The shear modulus, mean nearest-neighbour distance, bulk modulus and formation energy reported here for 12 crystals of space group Cmmm are calculated values. They were obtained with SevenNet 0.13.0, using SevenNet-0.

| crystal | shear modulus (GPa) | mean nearest-neighbour distance (Å) | bulk modulus (GPa) | formation energy (eV/atom) |
|---|---|---|---|---|
| Sr2I2O | 10.9 | 2.9097 | 28.81 | -2.08 |
| Na2YSe2F | 23.7 | 2.5892 | 49.44 | -1.90 |
| Ti6CN5 | 154.5 | 2.1240 | 277.00 | -1.66 |
| SiSn2CO8 | 35.8 | 1.6789 | 89.50 | -1.32 |
| Al4NiIr2Ru | 42.3 | 2.5745 | 201.18 | -0.86 |
| ScAlIn2N4 | 79.4 | 2.2213 | 190.64 | -0.54 |
| WMoSi4 | 60.5 | 2.6090 | 212.70 | -0.49 |
| Ni3PdSi8 | 13.0 | 2.3534 | 138.27 | -0.34 |
| Fe2Ni2PdPt3 | 63.1 | 2.6330 | 160.21 | -0.14 |
| FeCoNi6 | 63.3 | 2.4831 | 188.67 | 0.00 |
| Ni2PtRu3 | 42.5 | 2.5865 | 231.78 | 0.11 |
| MnCu3 | 30.4 | 2.5761 | 75.39 | 0.15 |

Of the crystals listed, Ti6CN5 has the highest shear modulus (154.5 GPa) and Sr2I2O the lowest shear modulus (10.9 GPa). The shear moduli and bulk moduli in the table are broadly correlated: crystals with a higher shear modulus mostly show a higher bulk modulus. This trend is not followed by ScAlIn2N4 and Ni2PtRu3. For ScAlIn2N4, the shear modulus is 79.4 GPa and the bulk modulus is 190.64 GPa, while for Ni2PtRu3 they are 42.5 GPa and 231.78 GPa. Thus the shear modulus of ScAlIn2N4 is higher, but its bulk modulus is lower.

It should be kept in mind that these calculations give no indication of whether all of the crystals can be prepared. Some of them exist only on paper.